Computed change in volume per atom and distance to the site's neighbours of tellurium-doped crystals

The table lists the change in volume per atom and distance to the site's neighbours of 9 tellurium-doped crystals, calculated with PET-OMat-S+D3(BJ) in UPET.

```
crystal,crystal structure,defect,change in volume (%),mean distance to neighbours (Å)
BiSeI,Pnma,"Te-doped, cell of 24 atoms",-1.293,3.118
Al2Ga4Sb5As,P3m1,"Te-doped, cell of 48 atoms",0.242,2.740
WMoSe2S2,P3m1,"Te-doped, cell of 48 atoms",0.831,2.702
NbCl4,C2/m,"Te-doped, cell of 30 atoms",1.044,2.693
GaCuSe2,I-42d,"Te-doped, cell of 32 atoms",1.327,2.789
ZnAg2SnS4,I-42m,"Te-doped, cell of 32 atoms",1.899,2.727
Hf2Sn2Se5S3,Pm,"Te-doped, cell of 24 atoms",1.939,2.887
ZrS2,CdI2 type,"Te-doped, cell of 27 atoms",2.285,2.872
MoSeS,P-3m1,"Te-doped, cell of 24 atoms",2.788,2.695
```

Ordering the crystals by distance to the site's neighbours does not produce a recognizable trend in the change in volume per atom. The distance to the site's neighbours is largest for Te-doped BiSeI (3.118 Å) and smallest for Te-doped NbCl4 (2.693 Å). Te-doped NbCl4 and Te-doped MoSeS have nearly the same distance to the site's neighbours (2.693 Å and 2.695 Å) but clearly different values of the change in volume per atom (1.044 % and 2.788 %).